# Point defects in crystals that contain antimony compared by change in volume per atom and distance to the site's neighbours

Here we collect 18 point defects in crystals that contain antimony and list their change in volume per atom and distance to the site's neighbours. All values were calculated with PET-OMAD-S, using UPET.

| crystal | crystal structure | defect | change in volume (%) | mean distance to neighbours (Å) |
|---|---|---|---|---|
| Al2In4Sb5As | P3m1 | Ge-doped, cell of 36 atoms | -1.1 | 2.5417 |
| Pt7Sb | Fm-3m | 12.5% In | -0.2 | 2.8010 |
| LaPd2Sb2 | P4/nmm | 12.5% Pb | 0.8 | 2.7845 |
| AlInSbP | P3m1 | Zn-doped, cell of 36 atoms | -0.3 | 2.5278 |
| In4SbAs3 | P-42m | 16.7% Se, +3% biaxial strain in the (001) plane | 0.8 | 2.7900 |
| Sb | C2/m | 12.5% Sn, −1% biaxial strain in the (10-10) plane | -0.6 | 2.9642 |
| In6SbAsP4 | C222 | Pb-doped, cell of 24 atoms | 1.3 | 2.7452 |
| Ga7SbAs3P3 | Imm2 | S-doped, cell of 28 atoms | -0.4 | 2.4553 |
| BiSbTe3 | C2/m | 8.33% P | -4.3 | 2.8390 |
| AlGa3Sb2As2 | P-4m2 | 8.33% Zn | -0.2 | 2.4607 |
| Zr2CuSb3 | P-4m2 | 16.7% Si | -1.4 | 2.6641 |
| Al5Sb2As3 | C2 | Se-doped, cell of 30 atoms | -1.5 | 2.5780 |
| Au5Sb | R32 | Cd-doped, cell of 24 atoms | -1.2 | 2.9074 |
| AlIn4Sb2P3 | R3m | Sn-doped, cell of 30 atoms | 0.2 | 2.6516 |
| InSb | Cmcm | Hf-doped, cell of 24 atoms | -1.6 | 3.1241 |
| In2SbP | R3m | S-doped, cell of 28 atoms | 0.8 | 2.7104 |
| BiSb3Te5Se | P1 | I-doped, cell of 30 atoms | 1.2 | 3.2700 |
| Nb3Sb | P4_2/mmc | 4.17% Ti, −1.6% biaxial strain in the (001) plane | -0.2 | 3.0073 |

The change in volume per atom runs from -4.3 % for BiSbTe3 with 8.33% P up to 1.3 % for Pb-doped In6SbAsP4. Sorting the table by distance to the site's neighbours does not put the change in volume per atom in any recognisable order.